**Elastic constant C33 and volume per atom for a set of crystals that contain aluminium**

The table lists the elastic constant C33 and volume per atom of 9 crystals that contain aluminium, calculated with SevenNet-0 in SevenNet.

```
crystal	C33 (GPa)	volume per atom (Å³)
GaAlAs2 (I-42d)	92.1	23.65
MnZnCrAl9 (P-6m2)	113.5	15.27
TaAl (P4/mmm)	202.5	16.68
TaAl2Ru (I-4m2)	210.9	15.45
AlAuS2 (P6_3/mmc)	249.4	20.11
AlGaIn2O6 (P-6m2)	263.0	11.62
BaZrAl2O6 (P4/mmm)	318.4	10.89
ScAl4BN6 (P3m1)	378.6	10.45
Sc2AlGa2N5 (R3m)	431.9	10.09
```

Of these, Sc2AlGa2N5 has the highest elastic constant C33 (431.9 GPa) and GaAlAs2 the lowest elastic constant C33 (92.1 GPa). As a tendency, the elastic constant C33 is lower where the volume per atom is larger. The tendency does not hold for AlAuS2 against MnZnCrAl9. With a volume per atom of 20.11 Å³ against 15.27 Å³, AlAuS2 still has an elastic constant C33 of 249.4 GPa, which is higher than the 113.5 GPa of MnZnCrAl9.